For 9 films with (100) faces, the band gap, ionisation energy and electron affinity were calculated with SIESTA at the PBEsol level. The results are given in the table. The geometries used were obtained from a preceding relaxation with HSE06.

| crystal | crystal structure | film | band gap (eV) | ionisation energy (eV) | electron affinity (eV) |
|---|---|---|---|---|---|
| Sr2MgSb2(100) | Cmc2_1 | 4.7 Å | 0.8 | 3.390 | 2.638 |
| GaAg2BS4(100) | I-4 | 13.7 Å | 1.2 | 5.540 | 4.311 |
| InAg2BS4(100) | I-4 | 13.9 Å | 1.3 | 5.038 | 3.691 |
| LaZnPO(100) | P4/nmm | 6.0 Å | 0.8 | 3.675 | 2.905 |
| MgSn2Pb2Se5(100) | Imm2 | 8.3 Å | 1.1 | 4.401 | 3.341 |
| CdAg2SiTe4(100) | I-42m | 9.4 Å | 0.5 | 5.073 | 4.570 |
| BaY2NiO5(100) | Immm | 5.6 Å | 0.2 | 3.014 | 2.816 |
| Zn3Hg2Se5(100) | Imm2 | 6.2 Å | 1.6 | 5.643 | 4.057 |
| Ag2SiSe3(100) | Cmc2_1 | 12.0 Å | 1.2 | 5.324 | 4.084 |

Among the crystals listed, the band gap is largest for Zn3Hg2Se5(100), at 1.6 eV, and smallest for BaY2NiO5(100), at 0.2 eV. Where the band gap is larger, the ionisation energy is mostly higher too.

MgSn2Pb2Se5(100) goes against this: its band gap is larger than that of CdAg2SiTe4(100) (1.1 eV against 0.5 eV), yet its ionisation energy is lower (4.401 eV against 5.073 eV). Averaged over the 3 crystals that contain selenium, the band gap is 1.3 eV. For the remaining crystals, the average is 0.8 eV.